Point defects in crystals that contain sulfur: change in volume per atom and distance to the site's neighbours

We calculated the change in volume per atom and distance to the site's neighbours of 10 point defects in crystals that contain sulfur. The method was PBE+D3(BJ). The calculations ran in the unnamed code.

| crystal | crystal structure | defect | change in volume (%) | mean distance to neighbours (Å) |
|---|---|---|---|---|
| Sb2TeSeS | P2/m | 25% Hg | -2.472 | 2.984 |
| ZrHfTe2S2 | P3m1 | 12.5% I | 0.231 | 2.937 |
| MoSeS | Cm | Bi-doped, cell of 24 atoms | 4.765 | 2.720 |
| SnSeS | P-3m1 | P-doped, −0.8% biaxial strain in the (0001) plane, cell of 24 atoms | -0.258 | 2.638 |
| ZrTiSe2S2 | P3m1 | 12.5% As | -1.468 | 2.609 |
| ZrPtSe2S2 | P-3m1 | P-doped, cell of 48 atoms | -1.008 | 2.555 |
| Pt2TeSe2S | Pm | 25% As | -1.994 | 2.537 |
| TiTaMo2S8 | Pmm2 | P-doped, cell of 48 atoms | 1.241 | 2.332 |
| TaMo3S8 | P-6m2 | 12.5% N | -4.258 | 2.035 |
| NbMo3S8 | Imm2 | 12.5% N | -1.411 | 1.999 |

The largest distance to the site's neighbours in the table belongs to Sb2TeSeS with 25% Hg, at 2.984 Å. The smallest belongs to NbMo3S8 with 12.5% N, at 1.999 Å. Compare the change in volume per atom with the distance to the site's neighbours. No clear pattern appears. The mean distance to the site's neighbours is 2.272 Å for the 4 crystals that contain molybdenum. It is 2.710 Å for the others.